Computed Young's modulus and volume per atom for crystals that contain fluorine

This table holds Young's modulus and volume per atom for 16 crystals that contain fluorine. The calculations used PET-MAD-S 1.6 as implemented in UPET 0.3.1. Some of these crystals exist only on paper. The calculations do not show whether they can all be made.

| crystal | structure | Young's modulus (GPa) | volume per atom (Å³) |
|---|---|---|---|
| CsPbCl2F | Cmmm | 29.92 | 31.2 |
| Cs2LiGaHF5 | Cm | 31.13 | 16.9 |
| Sc2In2P3F3 | C2 | 51.45 | 20.4 |
| Ba2CdSe2F2 | P-4m2 | 63.59 | 25.1 |
| LuYCl2F4 | I4/mmm | 70.62 | 24.1 |
| KYF4 | R-3m | 76.67 | 15.9 |
| K2MgF4 | I4/mmm | 77.54 | 14.7 |
| LuYF6 | Fm-3m | 80.28 | 19.9 |
| Sr3CdF8 | Pm-3m | 83.92 | 15.4 |
| YInF6 | P4/mmm | 86.65 | 19.1 |
| Ca3PbF8 | Cmmm | 92.59 | 14.5 |
| MgAuF3 | cubic perovskite | 102.33 | 12.2 |
| Mg2CuAuF6 | Fm-3m | 102.69 | 11.8 |
| RbMg2TlF6 | P4/mmm | 114.61 | 13.4 |
| Al2InF9 | P-3m1 | 148.56 | 13.5 |
| AlPbS2F | P4/mmm | 154.43 | 17.6 |

The Young's modulus and the volume per atom mostly run against each other: a higher Young's modulus usually means a smaller volume per atom. The trend fails for AlPbS2F and Ca3PbF8. AlPbS2F has the higher Young's modulus of the two, 154.43 GPa against 92.59 GPa. Still, its volume per atom is larger, at 17.6 Å³ against 14.5 Å³.

The largest volume per atom is found for CsPbCl2F (31.2 Å³), the smallest volume per atom for Mg2CuAuF6 (11.8 Å³). Of the crystals, 4 contain magnesium. Their mean volume per atom is 13.0 Å³, against 19.5 Å³ for the others.